Computed mean nearest-neighbour distance, maximum zone-centre phonon frequency without LO shift, minimum direct gap and minimum optical phonon frequency of selected crystals of space group P3m1 that contain sulfur

Listed here are 7 crystals of space group P3m1 that contain sulfur together with their mean nearest-neighbour distance, maximum zone-centre phonon frequency without LO shift, minimum direct gap and minimum optical phonon frequency, each obtained from a PBE calculation in VASP 6.6.1.

| crystal | mean nearest-neighbour distance (Å) | max. phonon at Γ, no LO shift (cm⁻¹) | minimum direct gap (eV) | min. optical phonon at Γ (cm⁻¹) |
|---|---|---|---|---|
| LiAlS2 | 2.2434 | 553.8 | 1.5 | 88 |
| LiGaS2 | 2.2997 | 450.9 | 0.6 | 80 |
| LiInS2 | 2.4347 | 391.8 | 0.6 | 59 |
| MgCdTeS | 2.5763 | 333.0 | 0.6 | 41 |
| Be2Hg2SeS3 | 2.2943 | 601.3 | 0.5 | 18 |
| Cd2HgS3 | 2.5759 | 276.0 | 0.4 | 27 |
| Zn2Be2SeS3 | 2.2081 | 589.8 | 2.1 | 51 |

- Among these crystals, Zn2Be2SeS3 has the largest minimum direct gap, at 2.1 eV, and Cd2HgS3 the smallest, at 0.4 eV.
- As a rule, though with some exceptions, the crystals with the higher minimum optical phonon frequencies also have the larger minimum direct gaps.
- LiGaS2 goes against this trend. Its minimum optical phonon frequency is higher than that of Zn2Be2SeS3, 80 cm⁻¹ against 51 cm⁻¹. Yet its minimum direct gap is smaller, 0.6 eV against 2.1 eV.